For 8 point defects in crystals that contain nickel, the following table gives the change in volume per atom and distance to the site's neighbours as calculated with PBE in GPAW 26.7.0.

<table>
<tr><th>crystal</th><th>crystal structure</th><th>defect</th><th>change in volume (%)</th><th>mean distance to neighbours (Å)</th></tr>
<tr><td>NiSi</td><td>P2_13</td><td>25% In</td><td>10.583</td><td>2.610</td></tr>
<tr><td>Co4NiSi10</td><td>C2/m</td><td>25% Pt</td><td>5.238</td><td>2.496</td></tr>
<tr><td>NiCu</td><td>CsCl type</td><td>25% Ge</td><td>1.601</td><td>2.472</td></tr>
<tr><td>Ni2Si</td><td>Pnma</td><td>25% Al</td><td>0.961</td><td>2.475</td></tr>
<tr><td>Al3Ni</td><td>Pnma</td><td>8.33% Ga</td><td>0.341</td><td>2.748</td></tr>
<tr><td>Ti3NiSi4</td><td>Pmc2_1</td><td>16.7% Ta</td><td>0.334</td><td>2.671</td></tr>
<tr><td>Co2NiSi6</td><td>P-3m1</td><td>25% Fe</td><td>0.312</td><td>2.327</td></tr>
<tr><td>NiBi</td><td>NiAs type</td><td>25% Sb</td><td>−2.756</td><td>2.681</td></tr>
</table>

No crystal here goes above the distance to the site's neighbours of Al3Ni with 8.33% Ga, which is 2.748 Å, or below that of Co2NiSi6 with 25% Fe, which is 2.327 Å. Knowing the distance to the site's neighbours of a crystal here tells you little about its change in volume per atom.